## Fermi velocity, Young's modulus, longitudinal speed of sound and transverse speed of sound for crystals of three elements

Set: 10 crystals of three elements. Quantities: Fermi velocity, Young's modulus, longitudinal speed of sound and transverse speed of sound. Source: PBEsol calculations in VASP.

| crystal | structure | mean Fermi velocity (×10⁵ m/s) | Young's modulus (GPa) | longitudinal speed of sound (km/s) | transverse speed of sound (km/s) |
|---|---|---|---|---|---|
| VRuSi | half-Heusler | 2.314 | 110.6 | 6.2 | 2.42 |
| CoNiCu2 | Pmmm | 2.432 | 190.8 | 5.6 | 2.76 |
| MgSiAs2 | P3m1 | 2.994 | 30.7 | 4.4 | 1.76 |
| Nb2AsP | Imm2 | 3.140 | 272.6 | 6.7 | 3.82 |
| TiVC2 | P-4m2 | 3.786 | 167.5 | 8.1 | 3.80 |
| AlNi2Cu | Pmm2 | 3.980 | 188.4 | 6.0 | 3.06 |
| Na2AlIn | F-43m | 6.373 | 43.4 | 3.9 | 2.23 |
| AlCuRh | Pmmm | 7.079 | 141.7 | 5.6 | 2.80 |
| Al2CuPt | P2/m | 7.379 | 162.6 | 5.1 | 2.56 |
| LiGaAu | half-Heusler | 8.766 | 13.9 | 2.9 | 0.75 |

In most cases, where the transverse speed of sound is higher, the longitudinal speed of sound is higher. Not all pairs follow the trend. AlCuRh has a higher transverse speed of sound than VRuSi (2.80 km/s vs. 2.42 km/s). Its longitudinal speed of sound is lower, though: 5.6 km/s vs. 6.2 km/s.